Values of band gap, mean nearest-neighbour distance and formation energy for crystals that contain strontium

We calculated the band gap, mean nearest-neighbour distance and formation energy of 8 crystals that contain strontium with PBEsol, using the unnamed code, and collected the results in this table. The mean atomic mass column comes straight from the chemical formula, not from the calculations.

| crystal | mean atomic mass (u) | band gap (eV) | mean nearest-neighbour distance (Å) | formation energy (eV/atom) |
|---|---|---|---|---|
| SrCa4O5 (C2/m) | 32.79 | 3.443 | 2.3645 | -2.979 |
| Ba2SrPbI2Cl2F4 (Pm) | 80.85 | 3.813 | 2.7581 | -2.787 |
| SrRuO3 (cubic perovskite) | 47.34 | 0.000 | 2.1161 | -1.846 |
| SrNiCuAs2 (I-4m2) | 71.94 | 0.000 | 2.5619 | -0.610 |
| SrSiP (R3) | 48.89 | 0.000 | 2.6101 | -0.490 |
| SrHg2AsP (P4mm) | 118.94 | 0.000 | 2.7382 | -0.284 |
| SrN6 (Fddd) | 24.52 | 3.629 | 1.3878 | -0.268 |
| NaSr (CsCl type) | 55.30 | 0.000 | 3.8575 | 0.031 |

The mean nearest-neighbour distance ranges from 1.3878 Å for SrN6 up to 3.8575 Å for NaSr. In most cases, the crystals with a higher mean atomic mass also show a larger mean nearest-neighbour distance. SrHg2AsP and NaSr go against the trend. With 118.94 u against 55.30 u, SrHg2AsP has the higher mean atomic mass, yet its mean nearest-neighbour distance of 2.7382 Å is smaller than the 3.8575 Å of NaSr.

As usual with PBEsol, the calculated band gaps are likely smaller than measured ones.